**Calculated densities of states near the Fermi level of crystals of space group P4mm**

Calculations with r2SCAN in VASP were made for 7 crystals of space group P4mm, and the densities of states near the Fermi level obtained from them are listed below. The atomic positions and cells had been relaxed with PBE+D3(BJ) before the present calculations were made. The mean atomic mass was not a result of the calculations. It followed directly from the formula.

<table>
<tr><th>crystal</th><th>mean atomic mass (u)</th><th>DOS within 0.2 eV of the Fermi level (states/eV per atom)</th></tr>
<tr><td>HgBiO2</td><td>110</td><td>0.988</td></tr>
<tr><td>Fe4Te3S</td><td>80</td><td>0.666</td></tr>
<tr><td>InAuO2</td><td>86</td><td>0.537</td></tr>
<tr><td>WSnSe2N2</td><td>81</td><td>0.379</td></tr>
<tr><td>WPbSe2N2</td><td>96</td><td>0.295</td></tr>
<tr><td>CuBiO2</td><td>76</td><td>0.180</td></tr>
<tr><td>AgPO2</td><td>43</td><td>0.061</td></tr>
</table>

The density of states near the Fermi level ranged from 0.061 states/eV per atom for AgPO2 to 0.988 states/eV per atom for HgBiO2. As a tendency, the density of states near the Fermi level increased along with the mean atomic mass across the table. One exception was WPbSe2N2: its mean atomic mass was higher than that of Fe4Te3S (96 u against 80 u), yet its density of states near the Fermi level, 0.295 states/eV per atom, was lower than the 0.666 states/eV per atom of Fe4Te3S.